This screening covered 8 crystals of space group Pm that contain germanium. Their mean nearest-neighbour distances were computed with r2SCAN in VASP 6.6.1 and are collected in the table. The mean atomic mass depends only on the formula, so it is not a result of the calculations.

| crystal | mean nearest-neighbour distance (Å) | mean atomic mass (u) |
|---|---|---|
| Si2Ge3SnPbC | 2.24 | 76 |
| Ta2W2Si5Ge3 | 2.66 | 91 |
| SiGe5Sb8 | 2.68 | 98 |
| NiPd3Si3Ge | 2.40 | 67 |
| Si5Ge2SnC4 | 1.98 | 38 |
| CoPt3Ge4 | 2.43 | 117 |
| Si5Ge11 | 2.40 | 59 |
| PdPt3Ge4 | 2.48 | 123 |

There is a general trend for the mean nearest-neighbour distance and the mean atomic mass to rise together, although it does not hold for every crystal. Ta2W2Si5Ge3 goes against the trend when set beside CoPt3Ge4. Its mean nearest-neighbour distance is larger, 2.66 Å against 2.43 Å, while its mean atomic mass is lower, 91 u against 117 u. The same kind of exception appears for SiGe5Sb8 and PdPt3Ge4. With 2.68 Å, SiGe5Sb8 has a larger mean nearest-neighbour distance than PdPt3Ge4, which has 2.48 Å. Even so, the mean atomic mass of SiGe5Sb8 (98 u) is lower than that of PdPt3Ge4 (123 u). Si5Ge2SnC4 and SiGe5Sb8 mark the lower and upper limits of the mean nearest-neighbour distance, with 1.98 Å and 2.68 Å respectively.